For 9 crystals that contain arsenic, the minimum direct gaps are given in the following table. The values were obtained from calculations with vdW-DF-C09 in SIESTA 5.4.2. The structures were not relaxed in these calculations. They had already been relaxed with PBEsol. The mean atomic mass in the table is not a result of the calculations. It follows directly from the formula. Calculations like these are not able to show that every one of these crystals can be made. A number of them exist only on paper.

| crystal | structure | mean atomic mass (u) | minimum direct gap (eV) |
|---|---|---|---|
| SrZn2As2 | P-3m1 | 73.6 | 0.43 |
| AlGa2SbAs2 | Pmn2_1 | 73.0 | 0.56 |
| GaAs | wurtzite | 72.3 | 0.37 |
| AlGa2As3 | Imm2 | 65.2 | 0.93 |
| Al3In5AsP7 | Cm | 59.2 | 1.30 |
| Al5InAs6 | Pmm2 | 58.3 | 1.32 |
| SrMg2As2 | P-3m1 | 57.2 | 1.62 |
| Al5GaAs6 | Pmm2 | 54.5 | 1.47 |
| Al3Ga2AsP4 | R3m | 41.9 | 1.54 |

The largest minimum direct gap in the table is found for SrMg2As2 (1.62 eV), and the smallest minimum direct gap for GaAs (0.37 eV). A larger minimum direct gap mostly goes with a lower mean atomic mass in this table, but not in every case. The trend does not hold everywhere. Compared with GaAs, SrZn2As2 has a larger minimum direct gap (0.43 eV against 0.37 eV), but its mean atomic mass is higher (73.6 u against 72.3 u).